Using GPAW 26.7.0, PBE calculations were carried out for 10 films with (10-10) faces. The table holds their calculated ionisation energy, electron affinity and minimum direct gap. The crystal structures had been relaxed with PBEsol before these calculations.

| crystal | crystal structure | film | ionisation energy (eV) | electron affinity (eV) | minimum direct gap (eV) |
|---|---|---|---|---|---|
| Ga3As2P(10-10) | – | 10 Å, P at the surface | 5.177 | 3.956 | 1.22 |
| Sc2AlN3(10-10) | P-3m1 | 10.7 Å | 3.903 | 2.947 | 1.04 |
| Sr2MgH6(10-10) | P-3m1 | 18.7 Å | 2.793 | 1.136 | 1.66 |
| CdTe(10-10) | wurtzite | 11.9 Å | 5.253 | 3.900 | 1.35 |
| PbSnS2(10-10) | R-3m | 4.8 Å | 4.755 | 3.854 | 0.90 |
| Zn2TeS(10-10) | – | 7 Å, S at the surface | 5.904 | 3.983 | 1.92 |
| BeO(10-10) | wurtzite | 9.3 Å | 6.822 | 0.350 | 6.54 |
| ScGa2InO6(10-10) | P-3m1 | 5.7 Å | 6.769 | 4.604 | 2.21 |
| AlP(10-10) | wurtzite | 16.7 Å | 5.691 | 3.885 | 1.92 |
| ScInN2(10-10) | R-3m | 3.8 Å | 4.377 | 3.933 | 0.44 |

Where the minimum direct gap was larger, the ionisation energy was usually higher too. Against this, Sr2MgH6(10-10) had a larger minimum direct gap than PbSnS2(10-10) (1.66 eV and 0.90 eV), while its ionisation energy was lower (2.793 eV and 4.755 eV). Of all entries, BeO(10-10) gave the largest minimum direct gap (6.54 eV) and ScInN2(10-10) the smallest (0.44 eV).